## Mean nearest-neighbour distance, bulk modulus and transverse speed of sound of crystals of three elements

The mean nearest-neighbour distance, bulk modulus and transverse speed of sound of 12 crystals of three elements were computed with SevenNet-l3i5 in SevenNet. The table collects the results.

| crystal | structure | mean nearest-neighbour distance (Å) | bulk modulus (GPa) | transverse speed of sound (km/s) |
|---|---|---|---|---|
| ZrGeO3 | cubic perovskite | 2.243 | 152.64 | 3.3 |
| Ho2ZnPd | P4/mmm | 3.045 | 79.35 | 1.4 |
| CoNiSn8 | C222 | 2.705 | 58.98 | 1.3 |
| La2Hf2O7 | Cmc2_1 | 2.122 | 112.62 | 2.7 |
| HfSi5Ge6 | C2 | 2.428 | 73.34 | 2.1 |
| TaVN2 | Imm2 | 2.142 | 265.76 | 3.2 |
| ScGa3O6 | R3 | 1.963 | 182.58 | 3.6 |
| CoRuSi4 | R-3m | 2.307 | 157.86 | 2.0 |
| BaTiSb2 | I4/mmm | 3.080 | 39.78 | 1.7 |
| Al4NiRu | R-3m | 2.453 | 95.62 | 2.0 |
| Si2GeSn5 | Cm | 2.649 | 48.36 | 1.9 |
| HfCoSi2 | Pmma | 2.435 | 149.11 | 2.8 |

The mean nearest-neighbour distance is largest for BaTiSb2 and smallest for ScGa3O6. The mean nearest-neighbour distance tends to fall as the transverse speed of sound rises. The tendency does not hold for ZrGeO3 and La2Hf2O7. Although the transverse speed of sound of ZrGeO3 is higher (3.3 km/s against 2.7 km/s), its mean nearest-neighbour distance is larger (2.243 Å against 2.122 Å). A second deviation occurs for BaTiSb2 and CoNiSn8. Although the transverse speed of sound of BaTiSb2 is higher (1.7 km/s against 1.3 km/s), its mean nearest-neighbour distance is larger (3.080 Å against 2.705 Å).